### Effective hole mass, effective electron mass and minimum direct gap for a set of crystals that contain oxygen

The table below lists the effective hole mass, effective electron mass and minimum direct gap of 6 crystals that contain oxygen, as calculated with GLLB-SC in GPAW 26.7.0. The geometries were not optimised in this step, having previously been relaxed with LDA. It should be kept in mind that the mean atomic mass is determined by the formula, not by the calculations.

\begin{tabular}{lrrrr}
\hline
crystal & hole mass (mₑ) & electron mass (mₑ) & minimum direct gap (eV) & mean atomic mass (u) \\
\hline
Si2CO6 (C2) & 3.2 & 0.6 & 10.5 & 18.2 \\
NaLiTaVO6 (R3) & 3.0 & 3.0 & 3.7 & 35.8 \\
TaSbO5 (Pm) & 2.3 & 0.5 & 4.3 & 54.7 \\
TiPbO4 (Cmmm) & 1.8 & 0.4 & 2.6 & 53.2 \\
SnPbO3 (Amm2) & 1.0 & 0.3 & 4.7 & 74.8 \\
Ca4P2O (I4/mmm) & 0.6 & 0.3 & 3.0 & 34.0 \\
\hline
\end{tabular}

Crystals with a larger effective electron mass tend, on the whole, to have a larger effective hole mass as well. One departure concerns NaLiTaVO6 and Si2CO6. With an effective electron mass of 3.0 mₑ, NaLiTaVO6 exceeds Si2CO6 (0.6 mₑ), while its effective hole mass, at 3.0 mₑ, is smaller than that of Si2CO6, at 3.2 mₑ.